This table contains calculated values of Young's modulus, maximum zone-centre phonon frequency without LO shift and transverse speed of sound for 7 crystals of three elements. The calculations used PBE and were carried out in VASP.

| crystal | structure | Young's modulus (GPa) | max. phonon at Γ, no LO shift (cm⁻¹) | transverse speed of sound (km/s) |
|---|---|---|---|---|
| HfTiN2 | P-6m2 | 374.42 | 664.9 | 3.9 |
| CrFeO3 | R3c | 234.26 | 605.1 | 4.1 |
| TiBiO3 | cubic perovskite | 121.49 | 503.4 | 2.3 |
| Al3GaS6 | R3 | 118.38 | 385.1 | 3.8 |
| ScPtSb | half-Heusler | 139.39 | 217.0 | 2.4 |
| TaPO | P2_1/c | 101.01 | 623.0 | 2.0 |
| Ca3SbAs | Pmm2 | 27.36 | 233.4 | 1.9 |

The highest Young's modulus in the table belongs to HfTiN2 (374.42 GPa), the lowest to Ca3SbAs (27.36 GPa). Crystals with a higher Young's modulus mostly have a higher transverse speed of sound as well. HfTiN2 and CrFeO3 deviate from this tendency. HfTiN2 has the higher Young's modulus of the two (374.42 GPa against 234.26 GPa), yet its transverse speed of sound is lower than that of CrFeO3 (3.9 km/s against 4.1 km/s).